Using PBE in GPAW 26.7.0, we calculated the volume per atom and density of 14 crystals of four elements, and the results are listed below. The mean atomic mass is not a calculated result. It follows directly from the formula.

```
crystal	structure	mean atomic mass (u)	volume per atom (Å³)	density (g/cm³)
In4Sb2AsP	Pm	101	31.713	5.29
Ca2Ag2SbAs	Pmm2	82	25.259	5.40
AlInAsP	Pmm2	62	24.785	4.15
CuRu2P2I2	F-43m	83	21.648	6.37
NbGeSnC	P3m1	74	18.817	6.54
TiTaNbSi3	I4mm	68	16.915	6.64
Pd2Ir2Si3Ge	Pm	94	15.265	10.25
NiCuPdSn	Pmn2_1	87	14.659	9.84
WMo2TeO12	I4mm	43	13.948	5.17
NbVWSi6	P2	55	13.780	6.64
MnCr3GaSn	P4mm	67	13.360	8.27
FeNi4Pd2Pt	P4mm	87	12.868	11.27
Ti2TaCo8W	P3m1	78	12.346	10.45
Zr2HfTiO8	P-42m	45	11.015	6.74
```

- On the whole, density and volume per atom pull in opposite directions here: where the density is higher, the volume per atom is usually smaller.
- Exceptions exist. For NbGeSnC, the density is 6.54 g/cm³ and the volume per atom 18.817 Å³, for WMo2TeO12 they are 5.17 g/cm³ and 13.948 Å³, so the density of NbGeSnC is higher while its volume per atom is larger.
- Although the atoms of NbGeSnC take up more space than those of WMo2TeO12, NbGeSnC is denser. This comes down to mass alone: a mean atomic mass of 74 u against 43 u. Density is mean atomic mass divided by volume per atom, and here the mass difference wins.
- Splitting the table, the 3 entries that contain arsenic come out at a mean volume per atom of 27.252 Å³, compared with 14.966 Å³ for the remainder.
- The largest volume per atom in the table belongs to In4Sb2AsP (31.713 Å³). The smallest volume per atom belongs to Zr2HfTiO8 (11.015 Å³).

PBE usually gives volumes slightly larger than measured, so densities come out slightly too low. These results do not show which of the crystals can be made, and some of them have only ever existed on paper.